**Lattice parameter c, mean nearest-neighbour distance and minimum direct gap of crystals of the CdI2 type**

Here we look at 19 crystals of the CdI2 type. Their lattice parameter c, mean nearest-neighbour distance and minimum direct gap were calculated with r2SCAN+rVV10 in VASP and are given in the table. The column with the mean atomic mass needs no calculation, since the formula fixes it.

```
crystal	mean atomic mass (u)	c (Å)	mean nearest-neighbour distance (Å)	minimum direct gap (eV)
NiO2	30.2	4.2937	1.861	1.3
PdO2	46.1	4.1010	2.013	1.6
PtO2	75.7	4.0139	2.035	2.2
HfO2	70.2	4.5335	2.088	5.5
SiS2	30.7	5.8798	2.304	2.3
PtS2	86.4	5.1215	2.390	1.0
TiS2	37.3	5.7257	2.420	0.6
SiSe2	62.0	6.1848	2.465	1.4
HfS2	80.9	5.8688	2.537	2.2
ZrS2	51.8	5.8552	2.566	1.8
SnS2	60.9	5.9653	2.570	2.2
HfSe2	112.1	6.2096	2.666	1.8
ZrSe2	83.1	6.1880	2.693	1.3
SnSe2	92.2	6.2318	2.713	1.5
MgI2	92.7	6.8935	2.921	4.4
CdI2	122.1	6.8996	3.000	3.1
GeI2	108.8	6.9072	3.003	2.2
PbBr2	122.3	6.2898	3.045	2.9
PbI2	153.7	7.0644	3.240	2.6
```

- On the whole, the lattice parameter c goes up with the mean nearest-neighbour distance: where the mean nearest-neighbour distance is larger, the lattice parameter c tends to be larger too.
- PtO2 and NiO2 go against this. Although PtO2 has the larger mean nearest-neighbour distance of the two, 2.035 Å against 1.861 Å, its lattice parameter c is smaller, 4.0139 Å against 4.2937 Å.
- The series TiS2 5.7257 Å, ZrS2 5.8552 Å, HfS2 5.8688 Å swaps one element for the next one down its group, and each step raises the lattice parameter c.
- If we split the table, the 4 crystals that contain oxygen come to a mean lattice parameter c of 4.2355 Å, compared with 6.2190 Å for the others.
- PbI2 has the largest lattice parameter c here, 7.0644 Å, while PtO2 has the smallest lattice parameter c, 4.0139 Å.